**Data set of films with (001) faces with mean nearest-neighbour distance and surface energy**

Listed below are the mean nearest-neighbour distance and surface energy of 11 films with (001) faces, as calculated with PET-OMat-S in UPET 0.3.1.

```
crystal        crystal structure    film  mean nearest-neighbour distance (Å)  surface energy (J/m²)
ZnBi(001)                   Pbca   4.2 Å                                2.653                    0.2
Cu2Sb(001)                P4/nmm  18.5 Å                                2.609                    0.6
IrSn4(001)                  Ccce   9.5 Å                                2.680                    0.7
Al2CuAg2(001)               C2/m   4.6 Å                                2.689                    1.0
Ni2AuSn(001)                Cmcm   8.6 Å                                2.622                    1.0
Cr3S4(001)                  C2/m  10.8 Å                                2.266                    1.2
LaMnSi2(001)                Cmcm   8.0 Å                                2.546                    1.3
AlCo(001)                   C2/m  11.6 Å                                2.466                    1.9
Co2Ir(001)                  C2/c   4.2 Å                                2.487                    2.1
WMo2(001)                   Fmmm   6.7 Å                                2.679                    2.8
NbW2(001)                 I4/mmm  14.5 Å                                2.725                    4.2
```

Knowing the mean nearest-neighbour distance of a crystal here says little about its surface energy. IrSn4(001) and WMo2(001) have nearly the same mean nearest-neighbour distance (2.680 Å and 2.679 Å) but clearly different surface energy: 0.7 J/m² against 2.8 J/m². The highest surface energy in the table belongs to NbW2(001), at 4.2 J/m², and the lowest to ZnBi(001), at 0.2 J/m².